Computed outward shift of the neighbours, density of states near the Fermi level and maximum shift of a host atom of selected barium vacancies

9 barium vacancies are listed below with their outward shift of the neighbours, density of states near the Fermi level and maximum shift of a host atom. All values were calculated with PBEsol in the unnamed code.

| crystal | crystal structure | defect | mean outward shift of neighbours (Å) | DOS within 0.4 eV of the Fermi level (states/eV per atom) | max. shift of a host atom (Å) |
|---|---|---|---|---|---|
| Ba2ScPbO6 | Fm-3m | Ba vacancy, cell of 29 atoms | 0.107 | 0.891 | 0.165 |
| Ba3Au2 | R-3 | Ba vacancy (4-fold site), cell of 29 atoms | 0.312 | 0.803 | 0.549 |
| BaSi2 | CdI2 type | Ba vacancy, cell of 26 atoms | 0.018 | 0.417 | 0.098 |
| Ba2NaTa3O9 | P-3m1 | Ba vacancy, cell of 29 atoms | 0.021 | 0.164 | 0.241 |
| Ba2NbFeO6 | P4/mmm | Ba vacancy, cell of 29 atoms | 0.041 | 0.161 | 0.278 |
| Ba3Zn2Au2P4 | P-3m1 | Ba vacancy (next to 6 Au and 6 P), cell of 32 atoms | 0.002 | 0.142 | 0.059 |
| Ba6NO3F2 | C2/m | Ba vacancy (site 2 of 2), cell of 35 atoms | 0.276 | 0.137 | 0.403 |
| Ba2TaSnO6 | P4/mmm | Ba vacancy (site 2 of 3), cell of 39 atoms | 0.029 | 0.112 | 0.092 |
| Ba3Ti2TaO9 | Cmmm | Ba vacancy (site 1 of 2), cell of 29 atoms | 0.053 | 0.000 | 0.183 |

In most cases, the maximum shift of a host atom is larger where the outward shift of the neighbours is larger. Compare the Ba vacancy in Ba2ScPbO6 and the Ba vacancy in Ba2NaTa3O9: outward shift of the neighbours 0.107 Å against 0.021 Å, maximum shift of a host atom 0.165 Å against 0.241 Å. Despite the larger outward shift of the neighbours, the Ba vacancy in Ba2ScPbO6 has the smaller maximum shift of a host atom. The Ba vacancy in Ba3Zn2Au2P4 sits at the bottom in maximum shift of a host atom with 0.059 Å. The Ba vacancy in Ba3Au2 sits at the top with 0.549 Å.